This table covers 6 point defects in crystals that contain iridium. For each, it gives the distance to the site's neighbours, density of states near the Fermi level and change in volume per atom. We calculated them with HSE06 in the unnamed code.

```
crystal,crystal structure,defect,mean distance to neighbours (Å),DOS within 0.4 eV of the Fermi level (states/eV per atom),change in volume (%)
V3Ir,Pm-3n,12.5% Pt,2.663,0.46,0.28
NbIr,P4/mmm,"Ti-doped, cell of 32 atoms",2.797,0.66,-0.23
Ir,fcc,"Zr-doped, cell of 27 atoms",2.708,0.66,1.36
IrSn2,fluorite,"Co-doped, cell of 24 atoms",2.672,0.36,-1.18
IrO2,rutile,6.25% C,1.913,0.31,0.90
Al3Ir,P6_3/mmc,25% Co,2.608,0.17,-2.25
```

Ti-doped NbIr has the largest distance to the site's neighbours in the table, 2.797 Å. IrO2 with 6.25% C has the smallest, 1.913 Å. The distance to the site's neighbours tends to follow the density of states near the Fermi level. When the density of states near the Fermi level is higher, the distance to the site's neighbours is mostly larger. V3Ir with 12.5% Pt and Co-doped IrSn2 break the pattern. The density of states near the Fermi level is 0.46 states/eV per atom for V3Ir with 12.5% Pt and 0.36 states/eV per atom for Co-doped IrSn2. The distance to the site's neighbours is 2.663 Å for V3Ir with 12.5% Pt and 2.672 Å for Co-doped IrSn2, so that of V3Ir with 12.5% Pt is smaller.